Table contents: work function, mean nearest-neighbour distance and surface energy of 7 films with (100) faces that contain silicon, from PBEsol calculations performed with the unnamed code.

```
crystal,crystal structure,film,work function (eV),mean nearest-neighbour distance (Å),surface energy (J/m²)
DyMn2Si2(100),I4/mmm,3.9 Å,4.228,2.45,2.21
YNi2Si2(100),I4/mmm,7.9 Å,4.239,2.37,2.02
Co2NiSi6(100),I4/mmm,3.8 Å,4.808,2.27,1.81
Pt2SiGe(100),Pmn2_1,9.1 Å,4.936,2.41,1.54
TiSiGe(100),Fdd2,4.9 Å,4.736,2.35,1.42
Si2Ge4Sn3C(100),Imm2,8.0 Å,4.507,2.28,0.90
BaSi(100),Cmcm,12.3 Å,2.979,2.88,0.88
```

The surface energy of DyMn2Si2(100), 2.21 J/m², is the maximum of the set. The minimum, 0.88 J/m², belongs to BaSi(100). Work function and surface energy show no systematic correlation here. The 3 crystals that contain germanium have a mean surface energy of 1.29 J/m², against 1.73 J/m² for the remainder.